Below are the defect formation energy and maximum gap near the Fermi level of 8 point defects in crystals that contain nitrogen. All values come from calculations with PBE in SIESTA 5.4.2.

| crystal | crystal structure | defect | defect formation energy (eV) | max. gap near the Fermi level (eV) |
|---|---|---|---|---|
| SiGe4SnN8 | C2/m | Si-on-Ge antisite (4-fold site), cell of 28 atoms | -1.808 | 1.21 |
| ZrSi2N4 | Pm | Si interstitial, cell of 29 atoms | 0.406 | 0.44 |
| NbN | I4_1md | H interstitial, cell of 37 atoms | 1.171 | 0.35 |
| Si3Ge3N8 | R-3m | N vacancy (next to 3 Ge and 1 Si), cell of 27 atoms | 3.422 | 0.94 |
| Lu2YN3 | Immm | N vacancy (site 1 of 2), cell of 29 atoms | 3.753 | 0.30 |
| ScAlGaN3 | P3m1 | Ga-on-Sc antisite, cell of 24 atoms | 3.865 | 1.10 |
| AlGaInN3 | Cm | Ga vacancy (site 2 of 2), cell of 35 atoms | 7.020 | 0.64 |
| Al5GaN6 | Cm | Ga interstitial, cell of 37 atoms | 9.828 | 1.20 |

The defect formation energy gives no clear indication of the maximum gap near the Fermi level here. Averaged over the 3 crystals that contain gallium, the maximum gap near the Fermi level comes to 0.98 eV. For the others the mean is 0.65 eV. The largest maximum gap near the Fermi level in the table belongs to the Si-on-Ge antisite in SiGe4SnN8 (1.21 eV), the smallest to the N vacancy in Lu2YN3 (0.30 eV). Defect energies here refer to neutral defects, with atoms exchanged with the pure elements.